PBE0 calculations performed in the unnamed plane-wave code provide the volume per atom and density of the 16 crystals with the rock-salt structure collected here. The mean atomic mass listed in the table is obtained from the formula and does not depend on the calculations.

| crystal | volume per atom (Å³) | mean atomic mass (u) | density (g/cm³) |
|---|---|---|---|
| SiC | 8.02 | 20.0 | 4.15 |
| MgO | 9.27 | 20.2 | 3.61 |
| AlN | 8.18 | 20.5 | 4.16 |
| NaF | 12.49 | 21.0 | 2.79 |
| LiCl | 16.69 | 21.2 | 2.11 |
| NaCl | 22.53 | 29.2 | 2.15 |
| KCl | 31.77 | 37.3 | 1.95 |
| KBr | 36.95 | 59.5 | 2.67 |
| SnO | 16.33 | 67.4 | 6.85 |
| GaAs | 18.84 | 72.3 | 6.37 |
| RbBr | 42.66 | 82.7 | 3.22 |
| CdSe | 23.10 | 95.7 | 6.88 |
| SnSe | 27.06 | 98.8 | 6.07 |
| YSb | 29.65 | 105.3 | 5.90 |
| PbS | 26.66 | 119.6 | 7.45 |
| PbTe | 34.66 | 167.4 | 8.02 |

Mean atomic mass and volume per atom are positively correlated in this set: crystals whose mean atomic mass is higher mostly have a larger volume per atom. The trend does not hold for PbS and KBr. Although the mean atomic mass of PbS, 119.6 u, is higher than that of KBr, 59.5 u, the volume per atom of PbS (26.66 Å³) is smaller than that of KBr (36.95 Å³). RbBr and SiC mark the two ends of the volume per atom range, at 42.66 Å³ and 8.02 Å³ respectively. The volume per atom increases steadily along the series LiCl 16.69 Å³, NaCl 22.53 Å³, KCl 31.77 Å³, which descends one group of the periodic table.